## Formation energy and volume per atom of crystals that contain nitrogen

For 18 crystals that contain nitrogen, the formation energy and volume per atom below were computed with r2SCAN+rVV10 using VASP.

```
crystal	structure	formation energy (eV/atom)	volume per atom (Å³)
Al3B3As2N4	P3m1	-0.600	11.273
AlBSbN	Cm	-0.207	15.660
CrMoN2	Pmm2	-0.506	9.060
Al2Ga2PN3	Cm	-0.828	12.909
CuAgC4N6	Amm2	0.301	12.934
HfMoN2	Pmm2	-1.301	10.797
B4AsN3	Amm2	-0.364	10.989
AlBAsN	Cm	-0.400	13.677
ZrHfN2	P4/mmm	-2.067	11.715
ZnSnN2	P-6m2	0.644	14.603
AlBPN	Cm	-0.480	12.674
Al3B3P2N4	P3m1	-0.697	10.562
B2PN	Pm	-0.329	12.507
AlGaPN	R3m	-0.533	15.409
InBN2	P-62m	-0.243	12.200
Al3B3PN5	P3m1	-0.876	9.461
BN	P6_3/mmc	-1.452	8.848
In2Sb3As4N3	P3m1	0.397	20.833
```

The formation energy is highest for ZnSnN2, at 0.644 eV/atom, and lowest for ZrHfN2, at -2.067 eV/atom. Crystals with a higher formation energy mostly have a larger volume per atom as well.

CrMoN2 goes against this: its formation energy is higher than that of ZrHfN2 (-0.506 eV/atom against -2.067 eV/atom), yet its volume per atom is smaller (9.060 Å³ against 11.715 Å³). In the series AlBPN -0.480 eV/atom, AlBAsN -0.400 eV/atom, AlBSbN -0.207 eV/atom, one element moves down its group and the formation energy rises at each step.